This table holds calculated densities of states near the Fermi level for 13 crystals of space group R3m. The calculations used rev-vdW-DF2 and were run in VASP. The geometries used here come from a prior PBE+D3(BJ) relaxation. Unlike the other columns, the mean atomic mass follows directly from the formula.

<table>
<tr><th>crystal</th><th>mean atomic mass (u)</th><th>DOS within 0.2 eV of the Fermi level (states/eV per atom)</th></tr>
<tr><td>NbSeS</td><td>68</td><td>0.893</td></tr>
<tr><td>NbS2</td><td>52</td><td>0.858</td></tr>
<tr><td>NaGaTeSe</td><td>75</td><td>0.835</td></tr>
<tr><td>ReSeS</td><td>99</td><td>0.685</td></tr>
<tr><td>GaAgTeSe</td><td>96</td><td>0.680</td></tr>
<tr><td>SnBi2P2I2</td><td>122</td><td>0.583</td></tr>
<tr><td>TaS2</td><td>82</td><td>0.545</td></tr>
<tr><td>AlAuPI</td><td>95</td><td>0.349</td></tr>
<tr><td>Ga2TeSe2</td><td>85</td><td>0.305</td></tr>
<tr><td>AlAuPBr</td><td>84</td><td>0.281</td></tr>
<tr><td>AlAuPCl</td><td>73</td><td>0.255</td></tr>
<tr><td>Al2TeSe2</td><td>68</td><td>0.208</td></tr>
<tr><td>GaTlTeSe</td><td>120</td><td>0.131</td></tr>
</table>

No clear link between the density of states near the Fermi level and the mean atomic mass is seen here.